Using PBE within GPAW 26.7.0, we calculated the formation energy and minimum direct gap of 11 crystals of four elements. The results are collected in the table. The mean atomic mass is not a computed quantity but follows directly from the chemical formula.

```
crystal,structure,mean atomic mass (u),formation energy (eV/atom),minimum direct gap (eV)
Cs2Pb2I3Cl3,Pmm2,116.7,-1.336,1.9
Ge2Sn4Te5Se,P3m1,111.4,-0.230,0.4
In2CdTe2Se2,C2,107.9,-0.479,0.7
ZnHgSeS,P3m1,94.3,-0.444,0.3
Zr2HfTiSe8,I-42m,86.7,-1.019,0.3
ZnCdSeS,I2_12_12_1,72.2,-0.688,1.0
ZrTiPb2O6,I4mm,64.9,-2.376,2.9
Ba2TiSnO6,Fm-3m,53.7,-2.619,2.8
Sr3Ti2SnO9,P-3m1,41.4,-2.802,2.6
MoTeSO9,Amm2,33.3,-0.933,0.4
BaTiSi3O9,P-6c2,29.5,-2.874,3.2
```

Among the crystals considered, Ge2Sn4Te5Se has the highest formation energy (-0.230 eV/atom), while BaTiSi3O9 has the lowest (-2.874 eV/atom). The data indicate an inverse tendency: where the minimum direct gap is larger, the formation energy is mostly lower. One departure from the trend concerns In2CdTe2Se2 and Zr2HfTiSe8: the minimum direct gap of In2CdTe2Se2 is larger (0.7 eV versus 0.3 eV), yet its formation energy (-0.479 eV/atom) is higher than that of Zr2HfTiSe8 (-1.019 eV/atom). For the 5 entries that contain titanium, the mean formation energy amounts to -2.338 eV/atom, as against -0.685 eV/atom for the rest.

It should be borne in mind that such calculations do not indicate whether every crystal listed can be made. Some are known only on paper.